# Work function and density of states near the Fermi level for a set of films with (111) faces

Listed below are 11 films with (111) faces with their work function and density of states near the Fermi level. These are calculated values, obtained with PBEsol in GPAW 26.7.0.

```
crystal        crystal structure                     film  work function (eV)  DOS within 0.2 eV of the Fermi level (states/eV per atom)
TiPt3(111)                     –   9 Å, Pt at the surface                5.35                                                       0.50
Pd(111)                        –  11 Å, Pd at the surface                5.34                                                       2.21
Au(111)                      fcc                    9.5 Å                5.28                                                       0.31
Ni3As4P2(111)                  –   10 Å, P at the surface                5.08                                                       0.39
Ni3Ge(111)            Cu3Au type                   10.2 Å                5.00                                                       1.13
ScIr3(111)                     –   9 Å, Sc at the surface                4.64                                                       1.01
Ag(111)                      fcc                   21.1 Å                4.56                                                       0.29
W(111)                       bcc                   16.4 Å                4.25                                                       0.49
CeMgAl6(111)                   –  10 Å, Mg at the surface                4.09                                                       0.96
Zr9Tl2Cd(111)                  –   8 Å, Tl at the surface                4.06                                                       1.74
V2Co3Si4(111)                  –    9 Å, V at the surface                3.33                                                       0.48
```

The work function ranges from 3.33 eV for V2Co3Si4(111) to 5.35 eV for TiPt3(111). There is no evident connection between the density of states near the Fermi level and the work function among these crystals.